We calculated ionisation energy and band gap for 11 films with (11-20) faces. The method was PBEsol, and the program was VASP 6.6.1. The crystal structures were relaxed beforehand with PBE.

```
crystal            crystal structure    film  ionisation energy (eV)  band gap (eV)
GeSn2Te2Se(11-20)               P3m1   6.5 Å                    4.78            0.5
YAlN2(11-20)                     R3m   5.1 Å                    3.61            1.0
AlInSbAs(11-20)                  R3m   4.4 Å                    5.25            1.5
AlBPN(11-20)                    P3m1   7.9 Å                    5.24            1.7
CdHgSeS(11-20)                  P3m1   4.3 Å                    5.83            1.8
CdS(11-20)                  wurtzite  12.6 Å                    6.08            1.5
InN(11-20)                  wurtzite   7.2 Å                    5.42            0.5
BN(11-20)                   wurtzite   8.9 Å                    6.68            3.8
AlGa2SbAs2(11-20)               P3m1   8.4 Å                    4.94            0.9
Zn3TeSeS(11-20)                 P3m1   8.2 Å                    5.57            1.7
ZnCd2S3(11-20)                  P3m1   6.1 Å                    5.97            1.9
```

Of all entries, BN(11-20) has the highest ionisation energy (6.68 eV). YAlN2(11-20) has the lowest (3.61 eV). On the whole, the ionisation energy follows the band gap upward. One exception involves YAlN2(11-20) and InN(11-20). Of the two, YAlN2(11-20) has the larger band gap, 1.0 eV to 0.5 eV. Its ionisation energy, at 3.61 eV, is lower than the 5.42 eV of InN(11-20). For the 4 crystals that contain aluminium, the mean ionisation energy is 4.76 eV. For the rest it is 5.76 eV.